The minimum optical phonon frequency and Debye temperature given here for 6 crystals that contain boron are results of SevenNet-0+D3(BJ) calculations carried out with SevenNet 0.13.0.

<table>
<tr><th>crystal</th><th>min. optical phonon at Γ (cm⁻¹)</th><th>elastic Debye temperature (K)</th></tr>
<tr><td>B2PN (Cm)</td><td>191.3</td><td>812.1</td></tr>
<tr><td>BSbO4 (I-4)</td><td>156.3</td><td>315.6</td></tr>
<tr><td>Al2GaB3N6 (Cm)</td><td>155.0</td><td>869.1</td></tr>
<tr><td>LiBS2 (I-42d)</td><td>117.0</td><td>413.6</td></tr>
<tr><td>In6BSb7 (R3)</td><td>37.1</td><td>139.8</td></tr>
<tr><td>RbBF4 (Cmcm)</td><td>15.5</td><td>160.9</td></tr>
</table>

A minimum optical phonon frequency of 191.3 cm⁻¹ is calculated for B2PN, the highest value in the table. The lowest, 15.5 cm⁻¹, belongs to RbBF4. Crystals with a higher minimum optical phonon frequency tend to have a higher Debye temperature as well.

B2PN does not follow this tendency. Compared with Al2GaB3N6, it has the higher minimum optical phonon frequency (191.3 cm⁻¹ against 155.0 cm⁻¹), but the lower Debye temperature (812.1 K against 869.1 K). For BSbO4 and Al2GaB3N6, the minimum optical phonon frequency is almost the same (156.3 cm⁻¹, 155.0 cm⁻¹), whereas the Debye temperature is clearly different (315.6 K, 869.1 K).